## Calculated formation energy, maximum atomic spin moment and band gap on the k-point mesh of crystals of space group P4/mmm

Using VASP, we computed the formation energy, maximum atomic spin moment and band gap on the k-point mesh of 8 crystals of space group P4/mmm at the PBE+U level. The results are listed in the table. A gap below 0.1 eV counts as zero.

| crystal | formation energy (eV/atom) | max. spin moment of an atom (μB) | gap on the k-point mesh (eV) |
|---|---|---|---|
| BaNa2V4O12 | -2.442 | 0.0 | 2.80 |
| KBa2V3O10 | -2.632 | 0.0 | 0.42 |
| Ba2YMn3O8 | -2.713 | 4.1 | 0.00 |
| LiNi5O5F | -1.537 | 1.8 | 3.25 |
| K2CaV4O12 | -2.538 | 0.0 | 2.58 |
| RbGdNb2O7 | -3.115 | 6.8 | 1.17 |
| Rb3Mn2PbF9 | -2.901 | 4.7 | 2.78 |
| RbKFeF4 | -2.852 | 3.8 | 3.32 |

A higher formation energy is, for most of the crystals, accompanied by a smaller maximum atomic spin moment. Comparing LiNi5O5F and KBa2V3O10 shows a deviation from this behaviour, since LiNi5O5F combines a higher formation energy (-1.537 eV/atom against -2.632 eV/atom) with a maximum atomic spin moment that is larger (1.8 μB against 0.0 μB). A mean formation energy of -2.956 eV/atom is found for the 3 crystals that contain rubidium, and one of -2.372 eV/atom for all others.